Crystals of two elements: densities of states near the Fermi level

Listed are 13 crystals of two elements together with their densities of states near the Fermi level. The values were calculated in GPAW with WC. The structural parameters on which these values rest were obtained in an earlier relaxation with r2SCAN. While the other quantities are calculated, the mean atomic mass is fixed by the chemical formula.

| crystal | structure | mean atomic mass (u) | DOS within 0.2 eV of the Fermi level (states/eV per atom) |
|---|---|---|---|
| IrRu3 | Pmm2 | 124 | 0.8 |
| VPt8 | I4/mmm | 179 | 1.0 |
| TaRu3 | Cu3Au type | 121 | 1.1 |
| FeSi2 | fluorite | 37 | 0.9 |
| PdF2 | rutile | 48 | 0.8 |
| RhPb2 | I4/mcm | 172 | 0.6 |
| Si5C | I-4m2 | 25 | 0.1 |
| V3Cu2 | I4/mmm | 56 | 0.8 |
| Al2In | Cmcm | 56 | 0.4 |
| Ge5Sn | P3m1 | 80 | 0.1 |
| BaBi2 | Cmcm | 185 | 0.4 |
| WB3 | R-3m | 54 | 0.1 |
| InNi2 | P6_3/mmc | 77 | 0.7 |

No consistent relation between the mean atomic mass and the density of states near the Fermi level can be seen in these data.